Using N12 in VASP 6.6.1, we computed the change in volume per atom and distance to the site's neighbours of 9 point defects in crystals that contain selenium. The table summarizes what came out.

| crystal | crystal structure | defect | change in volume (%) | mean distance to neighbours (Å) |
|---|---|---|---|---|
| Cu2GeSe2S | Cmc2_1 | N-doped, cell of 36 atoms | -3.0 | 1.946 |
| Ga2CuAsSe2 | I-4m2 | Ge-doped, cell of 54 atoms | 0.0 | 2.386 |
| MgZnSe2 | Cm | Ni-doped, +0.8% biaxial strain in the (10-10) plane, cell of 32 atoms | -0.5 | 2.399 |
| InAgSe2 | R-3m | Al-doped, cell of 28 atoms | -1.1 | 2.565 |
| HgSe | zinc blende | Au-doped, cell of 32 atoms | -1.1 | 2.566 |
| ScInSe2 | R3m | P-doped, cell of 28 atoms | -0.8 | 2.600 |
| ZnCd5Se2S4 | Cm | Cl-doped, cell of 24 atoms | 2.8 | 2.751 |
| Cu2HgSnSe4 | I-42m | Bi-doped, cell of 40 atoms | 1.0 | 2.763 |
| Cu2ZnSnSe4 | I-42m | Bi-doped, cell of 40 atoms | 4.3 | 2.805 |

The distance to the site's neighbours spans a range from 1.946 Å for N-doped Cu2GeSe2S up to 2.805 Å for Bi-doped Cu2ZnSnSe4. In most rows, a larger distance to the site's neighbours is paired with a larger change in volume per atom. Treat this as a tendency, not a rule. A counterexample: Au-doped HgSe (distance to the site's neighbours 2.566 Å, change in volume per atom -1.1 %) and Ge-doped Ga2CuAsSe2 (distance to the site's neighbours 2.386 Å, change in volume per atom 0.0 %). The distance to the site's neighbours of Au-doped HgSe is larger, yet its change in volume per atom is smaller.